Calculated substitution energy and maximum gap near the Fermi level for point defects in crystals that contain sulfur

The table below lists the substitution energy and maximum gap near the Fermi level of 16 point defects in crystals that contain sulfur, all calculated with PBE+D3(BJ) in GPAW.

```
crystal,crystal structure,defect,substitution energy (eV),max. gap near the Fermi level (eV)
WMoS4,P-3m1,"Sb-doped, cell of 48 atoms",5.6,0.29
MoS2,P6_3/mmc,"In-doped, cell of 24 atoms",5.5,0.38
WMoSeS3,P3m1,"Bi-doped, cell of 36 atoms",2.0,0.41
WMoSe2S2,P3m1,"Re-doped, cell of 24 atoms",1.8,0.42
MoSeS,P-3m1,"Re-doped, −3% biaxial strain in the (0001) plane, cell of 24 atoms",1.5,0.47
WS2,P6_3/mmc,"Cl-doped, +2.4% biaxial strain in the (0001) plane, cell of 24 atoms",1.6,0.50
GaS,R-3m,"Ge-doped, +2.4% biaxial strain in the (0001) plane, cell of 28 atoms",1.8,0.51
ZrSnS4,P3m1,"Ga-doped, cell of 24 atoms",0.8,0.54
WMo3Se3S5,Cm,"Re-doped, cell of 24 atoms",1.7,0.60
WMo2Se3S3,Cm,"Br-doped, cell of 27 atoms",1.1,0.60
HfS2,CdI2 type,"Ti-doped, cell of 27 atoms",1.0,0.62
Sb2TeSeS,R3m,"Zn-doped, cell of 35 atoms",-0.2,0.62
W2SeS3,P-3m1,"As-doped, cell of 36 atoms",1.5,0.64
Ga2SeS,P-6m2,"Hg-doped, cell of 32 atoms",1.7,0.72
Ga3InS4,P3m1,"Cd-doped, cell of 32 atoms",1.1,0.96
BiSBr,Pnma,"Sn-doped, cell of 24 atoms",0.6,1.16
```

Sn-doped BiSBr has the largest maximum gap near the Fermi level in the table at 1.16 eV, while Sb-doped WMoS4 has the smallest at 0.29 eV. There is a general tendency for the substitution energy to be lower where the maximum gap near the Fermi level is larger, with some exceptions. The trend breaks for Hg-doped Ga2SeS relative to Ga-doped ZrSnS4, where a larger maximum gap near the Fermi level (0.72 eV rather than 0.54 eV) comes with a substitution energy that is higher, namely 1.7 eV rather than 0.8 eV. Averaged over the 7 entries that contain molybdenum, the maximum gap near the Fermi level is 0.45 eV, while the remaining crystals average 0.70 eV.